## Table of volume per atom, maximum zone-centre phonon frequency without LO shift and minimum optical phonon frequency for crystals of space group R-3m

The table lists 15 crystals of space group R-3m together with their volume per atom, maximum zone-centre phonon frequency without LO shift and minimum optical phonon frequency, calculated with SevenNet-l3i5 in SevenNet.

| crystal | volume per atom (Å³) | max. phonon at Γ, no LO shift (cm⁻¹) | min. optical phonon at Γ (cm⁻¹) |
|---|---|---|---|
| Ta4VC5 | 10.8 | 654.5 | 77.36 |
| Hf2Ti2CN3 | 10.9 | 592.4 | 98.10 |
| CuCrO2 | 11.5 | 584.4 | 125.66 |
| InFe6Si | 12.5 | 384.1 | 79.51 |
| Hf2Ga2InN5 | 12.6 | 590.4 | −107.75 |
| Y2ScInN4 | 13.5 | 585.6 | 93.35 |
| NiRuSi4 | 14.3 | 306.6 | 65.25 |
| NiAg | 14.7 | 227.9 | 101.00 |
| Fe3SnPb | 17.0 | 238.1 | 46.24 |
| LiHg3O2 | 20.0 | 744.3 | −321.17 |
| ZnPbS2 | 21.4 | 250.8 | −88.18 |
| ZnPbSe2 | 24.2 | 148.3 | −64.63 |
| NaBiS2 | 24.4 | 234.4 | 75.78 |
| ZnPbTe2 | 29.4 | 110.9 | −59.60 |
| K4ZnP2 | 34.9 | 345.4 | 53.45 |

Of all crystals listed, K4ZnP2 has the largest volume per atom (34.9 Å³) and Ta4VC5 the smallest (10.8 Å³). Crystals with a larger volume per atom tend to have a lower maximum zone-centre phonon frequency without LO shift. An exception is LiHg3O2 compared with InFe6Si. Although LiHg3O2 has the larger volume per atom, 20.0 Å³ against 12.5 Å³, its maximum zone-centre phonon frequency without LO shift of 744.3 cm⁻¹ is higher than the 384.1 cm⁻¹ of InFe6Si. Of the crystals listed, 4 contain zinc. Their mean volume per atom is 27.5 Å³, while that of the others is 14.7 Å³.

In the table, negative frequencies denote imaginary modes. Their presence shows that the structure is not stable in the form considered. Calculations of this kind do not establish whether all of these crystals can be made. Some of them exist only on paper.